Films that contain carbon, with calculated density of states near the Fermi level and work function

The data cover 14 films that contain carbon. Their density of states near the Fermi level and work function were computed in GPAW 26.7.0 at the WC level. A prior relaxation with PBE provided the structures for these calculations.

```
crystal         crystal structure                     film  DOS within 0.2 eV of the Fermi level (states/eV per atom)  work function (eV)
HfTaWC3(001)                    –   10 Å, W at the surface                                                      0.342                 4.8
TaC(001)                rock salt                    4.5 Å                                                      0.371                 3.4
HfNbC2(010)                  Pmmn                    6.9 Å                                                      0.279                 3.7
WSiC2(11-20)                  R3m                    9.3 Å                                                      0.401                 4.7
HfC(110)                rock salt                    6.6 Å                                                      0.243                 3.3
TiC(110)                rock salt                   12.3 Å                                                      0.365                 3.9
ZrC(001)                rock salt                   14.1 Å                                                      0.164                 4.1
Zr2BC(10-10)                 R-3m                    4.8 Å                                                      0.675                 3.5
TaNbC2(11-20)               P-6m2                    7.4 Å                                                      0.544                 4.1
Si2GeC(100)                Pmn2_1                    5.2 Å                                                      0.452                 4.8
Zr2SiC(010)                     –    8 Å, C at the surface                                                      0.381                 3.0
HfTa2C3(001)                    –  10 Å, Ta at the surface                                                      0.359                 4.4
ZrTa2C3(10-10)              P-3m1                   11.1 Å                                                      0.280                 4.5
SnGeSiC(11-20)                R3m                    9.4 Å                                                      0.330                 4.5
```

The largest value of the density of states near the Fermi level is 0.675 states/eV per atom, for Zr2BC(10-10). The smallest is 0.164 states/eV per atom, for ZrC(001). These data show no clear dependence of the work function on the density of states near the Fermi level. HfNbC2(010) and ZrTa2C3(10-10) agree closely in density of states near the Fermi level, with 0.279 states/eV per atom and 0.280 states/eV per atom. They differ clearly in work function, with 3.7 eV and 4.5 eV.